# Crystals of space group Pa-3: elastic constant C11, longitudinal speed of sound and Poisson's ratio

Below are 11 crystals of space group Pa-3 with their elastic constant C11, longitudinal speed of sound and Poisson's ratio. All values come from PBEsol calculations run in VASP 6.6.1.

\begin{tabular}{lrrr}
\hline
crystal & C11 (GPa) & longitudinal speed of sound (km/s) & Poisson's ratio \\
\hline
PdTe2 & 131 & 3.925 & 0.361 \\
PtTe2 & 146 & 3.746 & 0.373 \\
PtSe2 & 182 & 4.234 & 0.366 \\
PbO2 & 215 & 4.743 & 0.326 \\
PtSb2 & 236 & 4.341 & 0.283 \\
FeTe2 & 268 & 5.175 & 0.192 \\
FeSe2 & 344 & 6.207 & 0.193 \\
OsSe2 & 386 & 5.519 & 0.238 \\
FeS2 & 456 & 8.551 & 0.175 \\
IrO2 & 497 & 6.433 & 0.300 \\
RuO2 & 505 & 8.196 & 0.280 \\
\hline
\end{tabular}

Across the table the longitudinal speed of sound ranges from 3.746 km/s for PtTe2 to 8.551 km/s for FeS2. Crystals with a higher longitudinal speed of sound mostly have a higher elastic constant C11 as well. The tendency does not hold for PdTe2 and PtTe2. With a longitudinal speed of sound of 3.925 km/s against 3.746 km/s, PdTe2 still has an elastic constant C11 of 131 GPa, which is lower than the 146 GPa of PtTe2. Among the 3 crystals that contain platinum, the longitudinal speed of sound averages 4.107 km/s. The other crystals average 6.094 km/s.